**A table of volume per atom and density for crystals of space group P4/mmm**

We start with 8 crystals of space group P4/mmm. Their volume per atom and density were calculated with PBEsol in VASP, and the table shows the results. Unlike the other columns, the mean atomic mass needs no calculation of this kind, since it is fixed by the formula.

```
crystal,volume per atom (Å³),mean atomic mass (u),density (g/cm³)
ScHF2,15.655,20.99,2.2
Cs4WSnCl12,29.927,69.98,3.9
In2AsBr3,28.997,90.71,5.2
ZrZn4Sb2As2,21.816,82.90,6.3
Al3Ni4Cu,11.476,47.41,6.9
Al2CuRu,13.069,54.64,6.9
HfSiO4,9.332,45.10,8.0
MgCdAg2,17.885,88.11,8.2
```

If you sort the table by mean atomic mass, you will find that a higher mean atomic mass generally means a larger volume per atom. Not every pair follows this pattern. Compare Al3Ni4Cu and ScHF2: Al3Ni4Cu has the higher mean atomic mass, 47.41 u to 20.99 u, and still its volume per atom, 11.476 Å³, is smaller than the 15.655 Å³ of ScHF2. At one end of the range is Cs4WSnCl12, whose volume per atom is largest in the table at 29.927 Å³, and at the other end is HfSiO4, whose volume per atom is smallest, at 9.332 Å³.